Using CP2K 2026.2 with PBE, we calculated the ionisation energy and band gap of 14 films that contain potassium. The results are tabulated here. Crystal structures were relaxed beforehand with PBEsol.

| crystal | crystal structure | film | ionisation energy (eV) | band gap (eV) |
|---|---|---|---|---|
| KLaTi2O6(100) | I-42m | 10.9 Å | 6.13 | 2.4 |
| CsK3Na2Br6(11-20) | – | 7 Å, Na at the surface | 5.99 | 3.7 |
| RbK5Cl6(010) | C2/m | 13.4 Å | 5.83 | 4.4 |
| CsK3Tl2Br6(11-20) | – | 7 Å, Tl at the surface | 5.68 | 3.4 |
| Rb2K3Cl5(010) | C2/m | 10.7 Å | 5.49 | 4.3 |
| KInS2(110) | I-42d | 10.1 Å | 5.29 | 2.2 |
| KHS(010) | P2_1/m | 9.7 Å | 4.88 | 3.1 |
| KNaLi2Te2(110) | Pmma | 9.3 Å | 4.33 | 2.1 |
| KY2AgO4(010) | C2/m | 3.4 Å | 3.77 | 2.1 |
| K2ZnCdBi2(11-20) | P-6m2 | 9.6 Å | 3.76 | 0.6 |
| K4TeSe(11-20) | R-3m | 5.6 Å | 3.56 | 1.8 |
| K3Sb(110) | Fm-3m | 8.9 Å | 2.85 | 0.1 |
| K4HgP2(11-20) | R-3m | 8.4 Å | 2.77 | 0.4 |
| K4NiPtH4(110) | P4/mmm | 5.7 Å | 2.14 | 0.3 |

In general, ionisation energy and band gap rise together in this set. An exception is KLaTi2O6(100), whose ionisation energy of 6.13 eV exceeds that of Rb2K3Cl5(010) (5.49 eV), yet whose band gap (2.4 eV) is smaller than that of Rb2K3Cl5(010) (4.3 eV). We find the smallest band gap for K3Sb(110), 0.1 eV, and the largest for RbK5Cl6(010), 4.4 eV.